Calculated values of change in volume per atom and distance to the site's neighbours for 10 magnesium-doped crystals that contain oxygen are collected in the table. All calculations used MACE-MPA-0 and were run in MACE 0.3.16.

```
crystal	crystal structure	defect	change in volume (%)	mean distance to neighbours (Å)
Li2ZnSeO	P4/mmm	Mg-doped, cell of 40 atoms	2.0	2.004
AlAgO2	R-3m	Mg-doped, cell of 28 atoms	1.8	2.087
AlFeBi2O6	R3	Mg-doped, cell of 40 atoms	1.4	2.093
Li2ZrTeO6	R3	Mg-doped, cell of 40 atoms	0.8	2.055
FeBO3	R-3c	Mg-doped, cell of 40 atoms	0.1	2.118
TaFePb2O6	Fm-3m	Mg-doped, cell of 40 atoms	0.1	2.073
NaLiTaNbO6	R3	Mg-doped, cell of 40 atoms	0.0	2.159
NaLiNb2O6	R3	Mg-doped, cell of 40 atoms	-0.3	2.154
SrTiO3	cubic perovskite	Mg-doped, cell of 35 atoms	-1.0	2.743
GaInO3	R32	Mg-doped, cell of 40 atoms	-1.2	2.153
```

The change in volume per atom broadly decreases as the distance to the site's neighbours increases across the table. The trend does not hold for Mg-doped AlAgO2 relative to Mg-doped Li2ZrTeO6. The distance to the site's neighbours is larger for Mg-doped AlAgO2 (2.087 Å) than for Mg-doped Li2ZrTeO6 (2.055 Å), while the change in volume per atom is larger for Mg-doped AlAgO2 (1.8 %) than for Mg-doped Li2ZrTeO6 (0.8 %).

Mg-doped Li2ZnSeO has the largest change in volume per atom in the table, at 2.0 %, and Mg-doped GaInO3 the smallest, at −1.2 %. The distance to the site's neighbours is 2.093 Å for Mg-doped AlFeBi2O6 and 2.118 Å for Mg-doped FeBO3, nearly equal, whereas the change in volume per atom is clearly different at 1.4 % and 0.1 % respectively.